Films that contain sodium compared by minimum direct gap, electron affinity and ionisation energy

The rows hold 10 films that contain sodium. Their minimum direct gap, electron affinity and ionisation energy are calculated values, obtained with HSE06@PBE in GPAW. PBEsol was used for the relaxation that preceded these calculations.

\begin{tabular}{lrrrrr}
\hline
crystal & crystal structure & film & minimum direct gap (eV) & electron affinity (eV) & ionisation energy (eV) \\
\hline
KNa2SbS4(001) & I-42m & 7.8 Å & 3.49 & 3.48 & 7.0 \\
NaGaTe2(101) & I4/mcm & 7.8 Å & 1.86 & 3.63 & 5.4 \\
Na2Te(311) & antifluorite & 8.7 Å & 2.07 & 2.36 & 4.4 \\
NaLiAl2Se4(110) & C222\_1 & 13.2 Å & 3.44 & 2.68 & 6.1 \\
KNaSe(110) & half-Heusler & 12.9 Å & 2.78 & 1.96 & 4.6 \\
NaZnAs(100) & P4/nmm & 10.3 Å & 0.82 & 3.28 & 4.1 \\
NaLiAl2O4(010) & C2/m & 7.1 Å & 4.77 & 1.84 & 6.6 \\
NaBiS2(11-20) & R-3m & 4.0 Å & 3.32 & 2.31 & 5.4 \\
Na4HgP2(11-20) & R-3m & 9.9 Å & 1.53 & 2.49 & 3.9 \\
Na2Li2TeSe(11-20) & R3m & 11.8 Å & 2.99 & 2.10 & 5.1 \\
\hline
\end{tabular}

The minimum direct gap of NaLiAl2O4(010) is the largest here, at 4.77 eV. That of NaZnAs(100) is the smallest, at 0.82 eV. Where the minimum direct gap is larger, the ionisation energy is mostly higher too. Compare KNaSe(110) with NaGaTe2(101). The minimum direct gap is 2.78 eV for KNaSe(110) and 1.86 eV for NaGaTe2(101). The ionisation energy is 4.6 eV and 5.4 eV. So KNaSe(110) has the larger minimum direct gap and yet the lower ionisation energy. The crystals that contain lithium, 3 of them, have a mean minimum direct gap of 3.73 eV. For those that do not, it is 2.27 eV.